## Densities of states near the Fermi level of crystals that contain antimony

Calculations with PW91 in GPAW give the densities of states near the Fermi level of the 12 crystals that contain antimony shown in the table. The geometries used here come from an earlier relaxation with PBE. Note on the columns: the mean atomic mass is obtained from the formula, not from the calculations.

```
crystal    structure  mean atomic mass (u)  DOS within 0.2 eV of the Fermi level (states/eV per atom)
Pb2SbCl       P4/mmm                142.90                                                       0.27
Mn2BiSb        P-6m2                110.15                                                       0.53
In2SbP           R3m                 95.59                                                       0.06
Cd2SbCl         R-3m                 95.51                                                       0.28
GaInSbAs        P3m1                 95.31                                                       0.11
MgRuSb2          R3m                 92.22                                                       0.75
Ga4Sb3As        P3m1                 89.89                                                       0.04
InBSbAs         Pmm2                 80.58                                                       0.48
AlInSbN          R3m                 69.39                                                       0.24
Ba2TaSbO6     P4/mmm                 67.34                                                       0.10
YInSb2N4        Pmm2                 62.91                                                       0.16
NiSbO3          P4mm                 45.69                                                       0.40
```

Knowing the density of states near the Fermi level of a crystal in this table says little about its mean atomic mass.